What follows is a table of volume per atom, formation energy and density for 15 crystals of four elements, computed with r2SCAN in VASP. The mean atomic mass column did not need any calculation, since it comes straight from the chemical formula.

| crystal | structure | volume per atom (Å³) | formation energy (eV/atom) | mean atomic mass (u) | density (g/cm³) |
|---|---|---|---|---|---|
| TiNbWN3 | Pm | 10.22 | −1.25 | 61.11 | 9.929 |
| ZrTi2MoN4 | R3m | 10.29 | −1.51 | 42.37 | 6.836 |
| HfNbW4C6 | P3m1 | 10.87 | −0.13 | 89.90 | 13.738 |
| BaAl2PbO6 | P4/mmm | 11.16 | −2.42 | 49.45 | 7.360 |
| TiNb2WO8 | Pm | 11.31 | −2.72 | 45.46 | 6.672 |
| LaYGa2O6 | R32 | 11.45 | −2.99 | 46.33 | 6.719 |
| Co3RuSi3Ge | R3 | 11.65 | −0.40 | 54.34 | 7.746 |
| La4HfTi3O14 | R-3m | 13.19 | −3.72 | 50.08 | 6.305 |
| W2Mo2Si7Ge | P4mm | 13.61 | −0.32 | 69.07 | 8.426 |
| Zr10AlSi6Sn | P-31m | 18.98 | −0.71 | 68.14 | 5.963 |
| Sc5ZrGaTe2 | Amm2 | 22.51 | −0.82 | 71.21 | 5.253 |
| AlAuHg2S4 | I-42m | 23.35 | −0.46 | 94.17 | 6.696 |
| Ga3In2SbAs4 | I-4m2 | 26.15 | −0.34 | 86.03 | 5.462 |
| In4SbAs2P | Cm | 29.41 | −0.31 | 95.23 | 5.378 |
| Ga3In4Sb4As3 | Cm | 29.50 | −0.29 | 98.59 | 5.549 |

On the whole, the volume per atom goes down as the density goes up: where the density is higher, the volume per atom is mostly smaller. Compare W2Mo2Si7Ge with TiNb2WO8: the density is 8.426 g/cm³ for W2Mo2Si7Ge and 6.672 g/cm³ for TiNb2WO8, so W2Mo2Si7Ge has the higher density. Even so, its volume per atom of 13.61 Å³ is larger than the 11.31 Å³ of TiNb2WO8. Although each atom in W2Mo2Si7Ge takes up more room than in TiNb2WO8, W2Mo2Si7Ge is denser. Its atoms are heavier on average, 69.07 u against 45.46 u, and because density is mean atomic mass divided by volume per atom, that difference outweighs the larger volume. The volume per atom ranges from 10.22 Å³ for TiNbWN3 up to 29.50 Å³ for Ga3In4Sb4As3.